## Films with (110) faces, calculated surface energy and band gap

Below are surface energy and band gap for 15 films with (110) faces. These are calculated values, obtained with LDA in GPAW 26.7.0.

```
crystal        crystal structure    film  surface energy (J/m²)  band gap (eV)
TaMo4(110)                  I4/m   9.9 Å                    3.6          0.000
InCoCuAu(110)              F-43m   4.3 Å                    1.4          0.000
Na3Pb2(110)                 C2/m  15.2 Å                    0.4          0.000
ZrTiN2(110)               P4/mmm   6.6 Å                    1.7          0.000
TiRu(110)              CsCl type  10.7 Å                    3.0          0.000
Au(110)                      fcc  11.4 Å                    1.9          0.000
MnZnS2(110)               P4/mmm   4.9 Å                    0.5          0.000
GaAs(110)                   Pa-3  12.2 Å                    0.8          0.187
AlAs(110)            zinc blende   6.0 Å                    1.0          0.264
InAlN2(110)                I-42d   4.9 Å                    2.2          0.732
SrO(110)               rock salt   5.4 Å                    1.6          1.051
SiS2(110)                  I-42d   5.7 Å                    0.8          2.044
MgO(110)             zinc blende   8.0 Å                    1.6          2.862
ZrHfO4(110)               I4_1/a   7.1 Å                    1.4          3.438
CaF2(110)               fluorite  15.1 Å                    0.8          5.938
```

The 3 crystals that contain oxygen have a mean band gap of 2.450 eV. The others have a mean of 0.764 eV. The surface energy does not follow the band gap in any clear way in these data.